The following values of distance to the site's neighbours, maximum gap near the Fermi level and change in volume per atom for 8 point defects in crystals that contain silicon are calculated, not measured. The calculations used PBE as implemented in VASP.

```
crystal    crystal structure                      defect  mean distance to neighbours (Å)  max. gap near the Fermi level (eV)  change in volume (%)
SiGe                    Pmm2  As-doped, cell of 32 atoms                            2.470                                 0.4                 0.080
Si6GeC5                 P31m                    16.7% Bi                            2.438                                 0.5                11.757
TiPtSi          half-Heusler  Au-doped, cell of 24 atoms                            2.603                                 0.9                 0.788
Si3Ge3N8                  C2  Sb-doped, cell of 28 atoms                            2.105                                 1.1                 3.684
La3AgSiS7               P6_3                     7.14% P                            2.181                                 1.5                 0.544
Si2GeN4                   Pm                    8.33% Sb                            2.073                                 1.9                 3.100
SiC                 wurtzite   N-doped, cell of 36 atoms                            1.920                                 2.4                −0.349
SiO2                  P3_121  Ge-doped, cell of 27 atoms                            1.747                                 5.1                 0.867
```

Of the crystals listed, Si6GeC5 with 16.7% Bi has the largest change in volume per atom (11.757 %) and N-doped SiC the smallest (−0.349 %). No clear trend links the change in volume per atom to the maximum gap near the Fermi level among these crystals. Splitting the table, the 4 crystals that contain germanium give a mean change in volume per atom of 4.655 %, while the others give 0.463 %.